### Volume per atom, Poisson's ratio and transverse speed of sound of crystals of space group Pm, calculated values

For 10 crystals of space group Pm, the volume per atom, Poisson's ratio and transverse speed of sound listed here were obtained from calculations with SevenNet-0, carried out in SevenNet 0.13.0.

```
crystal	volume per atom (Å³)	Poisson's ratio	transverse speed of sound (km/s)
Sc2GaSbTe5Se	32.0	0.229	1.093
ScBiSb2Te3Se3	32.0	0.299	0.972
AlGa3SbAs3	25.1	0.312	2.178
PtPb3Te2Se2	30.8	0.323	1.194
Lu3InO6	14.1	0.348	2.383
In8Sb3As2P3	30.8	0.348	1.634
Zn4Te2SeS	25.7	0.373	1.638
Co2Ni2Si3Ge	12.3	0.383	2.583
TiPtSiGe	16.4	0.390	1.911
Ni3PtSi2Ge2	13.7	0.398	1.922
```

The values of transverse speed of sound lie between 0.972 km/s, found for ScBiSb2Te3Se3, and 2.583 km/s, found for Co2Ni2Si3Ge. Taken as a whole, the table shows a smaller volume per atom for crystals whose transverse speed of sound is higher.

An exception is found in AlGa3SbAs3 and TiPtSiGe. The transverse speed of sound of AlGa3SbAs3 is higher (2.178 km/s against 1.911 km/s), but its volume per atom, at 25.1 Å³, is larger than that of TiPtSiGe, at 16.4 Å³. Averaged over the 4 crystals that contain selenium, the transverse speed of sound amounts to 1.224 km/s. For the others, the average is 2.102 km/s.